Computed Fermi velocity, band gap and density across crystals of space group I-4m2

The Fermi velocity, band gap and density of 6 crystals of space group I-4m2 were computed in VASP 6.6.1 at the r2SCAN level and are listed here.

| crystal | mean Fermi velocity (×10⁵ m/s) | band gap (eV) | density (g/cm³) |
|---|---|---|---|
| PdSi | 7.181 | 0.0 | 7.178 |
| NbAl2Ir | 3.632 | 0.0 | 9.170 |
| InSi | 10.419 | 0.0 | 5.592 |
| MgAl2Ga | 13.116 | 0.0 | 3.563 |
| GaSb | 12.828 | 0.0 | 6.792 |
| InSb | 12.556 | 0.0 | 7.121 |

Where the Fermi velocity is higher, the density is usually lower. GaSb and InSi run against this tendency: GaSb has the higher Fermi velocity (12.828 ×10⁵ m/s against 10.419 ×10⁵ m/s), yet its density is higher, 6.792 g/cm³ against 5.592 g/cm³. The highest density in the table belongs to NbAl2Ir, at 9.170 g/cm³, and the lowest to MgAl2Ga, at 3.563 g/cm³.